This table gives change in volume per atom and distance to the site's neighbours for 10 point defects in crystals that contain hafnium, all values calculated with CHGNet 0.3.0 in the chgnet package.

| crystal | crystal structure | defect | change in volume (%) | mean distance to neighbours (Å) |
|---|---|---|---|---|
| SrHf2PbO6 | I-42m | Sc-doped, cell of 40 atoms | 0.0 | 2.118 |
| Hf4N3 | I4/mmm | 25% Bi | 9.9 | 2.561 |
| Hf2SiGeO8 | I-4 | Sb-doped, cell of 60 atoms | 1.8 | 1.917 |
| Ba2HfTiO6 | Fm-3m | V-doped, cell of 40 atoms | -0.5 | 1.988 |
| HfNi2Si2 | I4/mmm | Ta-doped, cell of 45 atoms | -0.4 | 2.962 |
| Hf3TiO8 | P-43m | Ta-doped, cell of 48 atoms | 0.8 | 1.893 |
| Hf3TiN4 | R-3m | 6.25% C | 0.4 | 2.257 |
| Hf3Si2 | P4/mbm | 16.7% Zr | 0.8 | 2.791 |
| Zr2HfTiO8 | C222 | 4.17% N | 0.3 | 2.063 |
| HfTiNi2O6 | R3 | Cr-doped, cell of 40 atoms | 0.2 | 2.061 |

Ta-doped HfNi2Si2 has the largest distance to the site's neighbours in the table, at 2.962 Å, and Ta-doped Hf3TiO8 the smallest, at 1.893 Å. The distance to the site's neighbours of these crystals shows no clear dependence on their change in volume per atom. The mean distance to the site's neighbours is 2.007 Å for the 6 crystals that contain oxygen and 2.643 Å for the remainder.